## Density of states near the Fermi level, change in volume per atom and substitution energy of boron-doped crystals

The table lists the density of states near the Fermi level, change in volume per atom and substitution energy of 11 boron-doped crystals, calculated with PBE in VASP.

| crystal | crystal structure | defect | DOS within 0.4 eV of the Fermi level (states/eV per atom) | change in volume (%) | substitution energy (eV) |
|---|---|---|---|---|---|
| Si6GeC5 | Cm | B-doped, cell of 24 atoms | 0.044 | 1.626 | 0.02 |
| Si4GeSnC4 | P3m1 | B-doped, cell of 30 atoms | 0.077 | 1.569 | -0.21 |
| Si3C2 | R-3m | B-doped, cell of 40 atoms | 0.101 | 1.584 | 0.37 |
| LiC6 | P6/mmm | B-doped, cell of 28 atoms | 0.146 | 1.512 | -0.78 |
| ZrHf2C3 | Immm | B-doped, cell of 30 atoms | 0.166 | 0.663 | 1.21 |
| HfTiC2 | R-3m | B-doped, cell of 28 atoms | 0.182 | 0.776 | 1.13 |
| NbSi3C4 | P3m1 | B-doped, cell of 32 atoms | 0.229 | 0.930 | 1.13 |
| WSiC2 | P3m1 | B-doped, cell of 32 atoms | 0.354 | -1.861 | 1.80 |
| TiAlC2 | R-3m | B-doped, cell of 28 atoms | 0.390 | 1.162 | 0.70 |
| TaSiC2 | P-4m2 | B-doped, cell of 32 atoms | 0.472 | 0.912 | 0.48 |
| Zr6CN3 | R3 | B-doped, cell of 30 atoms | 0.591 | 1.286 | 2.73 |

The density of states near the Fermi level is highest for B-doped Zr6CN3 and lowest for B-doped Si6GeC5, at 0.591 states/eV per atom and 0.044 states/eV per atom. The substitution energy mostly rises with the density of states near the Fermi level: a higher density of states near the Fermi level tends to mean a higher substitution energy. Exceptions exist. For B-doped TaSiC2, the density of states near the Fermi level is 0.472 states/eV per atom and the substitution energy 0.48 eV, for B-doped ZrHf2C3 they are 0.166 states/eV per atom and 1.21 eV, so the density of states near the Fermi level of B-doped TaSiC2 is higher while its substitution energy is lower. The defects are neutral, and their energies refer to atoms exchanged with the pure elements.